## Crystals with the zinc-blende structure, calculated lattice parameter a and formation energy

The table lists 6 crystals with the zinc-blende structure with their lattice parameter a and formation energy, calculated with r2SCAN in VASP 6.6.1.

```
crystal   a (Å)  formation energy (eV/atom)
NbSi     5.7522                       0.871
BiP      6.4724                       0.423
GeTe     6.7064                       0.277
NbP      5.5643                      −0.169
PtSi     5.3904                      −0.425
TaN      4.7397                      −0.842
```

- Where the formation energy is higher, the lattice parameter a is mostly larger too.
- Against the tendency, the lattice parameter a of NbSi is smaller than that of GeTe (5.7522 Å against 6.7064 Å), although NbSi has the higher formation energy (0.871 eV/atom against 0.277 eV/atom).
- Of all entries, the lattice parameter a is largest for GeTe, at 6.7064 Å, and smallest for TaN, at 4.7397 Å.